Outward shift of the neighbours and gap between filled and empty levels across tellurium vacancies

The table below gives outward shift of the neighbours and gap between filled and empty levels for 13 tellurium vacancies, all calculated with PBE using the unnamed plane-wave code.

| crystal | crystal structure | defect | mean outward shift of neighbours (Å) | gap between filled and empty levels (eV) |
|---|---|---|---|---|
| MgTe | rock salt | Te vacancy, cell of 53 atoms | 0.16 | 0.0 |
| Ge2Sb2Te5 | Cm | Te vacancy (site 3 of 5), cell of 35 atoms | 0.16 | 0.0 |
| CrAgTe2 | R3m | Te vacancy (4-fold site), cell of 27 atoms | 0.11 | 0.0 |
| TeSe | C2 | Te vacancy (site 2 of 2), cell of 35 atoms | 0.10 | 0.5 |
| AgInTe2 | I-42d | Te vacancy, cell of 31 atoms | 0.08 | 0.3 |
| ZnCdTe2 | R3m | Te vacancy (next to 1 Cd and 3 Zn), cell of 27 atoms | 0.01 | 1.2 |
| CdPb5Te6 | C2/m | Te vacancy (next to 6 Pb), cell of 23 atoms | −0.06 | 0.1 |
| Bi3SbTe6 | – | Te vacancy (site 3 of 6), sheet, cell of 19 atoms | −0.12 | 0.2 |
| MgCd3HgTe5 | Imm2 | Te vacancy (site 3 of 5), cell of 29 atoms | −0.13 | 0.9 |
| Mg2ZnCdTe4 | Cm | Te vacancy (next to 1 Cd, 2 Mg and 1 Zn), cell of 31 atoms | −0.14 | 1.3 |
| CdTe | wurtzite | Te vacancy, cell of 35 atoms | −0.30 | 1.0 |
| Cd2TeSe | P3m1 | Te vacancy, cell of 35 atoms | −0.34 | 0.6 |
| Al3Ga2InTe6 | – | Te vacancy (next to 3 Al), sheet, cell of 35 atoms | −0.36 | 0.6 |

Averaged over the 6 crystals that contain cadmium, the outward shift of the neighbours is −0.16 Å, against 0.02 Å for the rest. As a rule, the larger the gap between filled and empty levels, the smaller the outward shift of the neighbours, although the trend is not strict. One case against the trend: for the Te vacancy in ZnCdTe2 the gap between filled and empty levels is 1.2 eV and the outward shift of the neighbours is 0.01 Å, for the Te vacancy in Cd2TeSe the gap between filled and empty levels is 0.6 eV and the outward shift of the neighbours is −0.34 Å. The larger gap between filled and empty levels here comes with the larger outward shift of the neighbours. I also found the Te vacancy in TeSe and the Te vacancy in CdPb5Te6 going against it. With 0.5 eV against 0.1 eV, the Te vacancy in TeSe has a larger gap between filled and empty levels than the Te vacancy in CdPb5Te6, while its outward shift of the neighbours of 0.10 Å is larger than that of the Te vacancy in CdPb5Te6, which is −0.06 Å.